**Crystals that contain niobium: Fermi velocity and density of states near the Fermi level**

This table records the Fermi velocity and density of states near the Fermi level calculated for 14 crystals that contain niobium. The unnamed code was used with HSE06 throughout. The crystal structures had been relaxed with r2SCAN before these calculations. Unlike the other columns, the mean atomic mass followed directly from the chemical formula.

```
crystal          mean Fermi velocity (×10⁵ m/s)  mean atomic mass (u)  DOS within 0.2 eV of the Fermi level (states/eV per atom)
NbN (Cm)                                   3.34                    53                                                       0.22
Nb3Cu (Cmmm)                               4.99                    86                                                       0.63
Nb3Au (Cmmm)                               4.99                   119                                                       0.61
NbAu2 (I4/mmm)                             5.02                   162                                                       0.47
Nb3Pd (Cmmm)                               5.17                    96                                                       0.66
NbPd2 (I4/mmm)                             5.22                   102                                                       0.40
NbWSiC (Pmm2)                              5.31                    79                                                       0.31
NbNi3 (I4/mmm)                             5.94                    67                                                       0.28
Nb2W (I4/mmm)                              6.02                   123                                                       0.84
NbVC2 (R-3m)                               6.12                    42                                                       0.32
NbS (NiAs type)                            6.93                    62                                                       0.54
NbRh (P4/mmm)                              7.28                    98                                                       0.67
NbIr (P4/mmm)                              7.42                   143                                                       0.65
TiNbC2 (R-3m)                              7.52                    41                                                       0.26
```

The calculated density of states near the Fermi level was highest for Nb2W (0.84 states/eV per atom) and lowest for NbN (0.22 states/eV per atom). In most cases, a higher mean atomic mass went with a higher density of states near the Fermi level. One counterexample was NbAu2, whose mean atomic mass of 162 u was higher than that of Nb3Pd, at 96 u. Its density of states near the Fermi level, 0.47 states/eV per atom, was nevertheless lower than the 0.66 states/eV per atom found for Nb3Pd. Of the crystals in the table, 3 contain carbon. Their density of states near the Fermi level averaged 0.30 states/eV per atom, whereas the others averaged 0.54 states/eV per atom.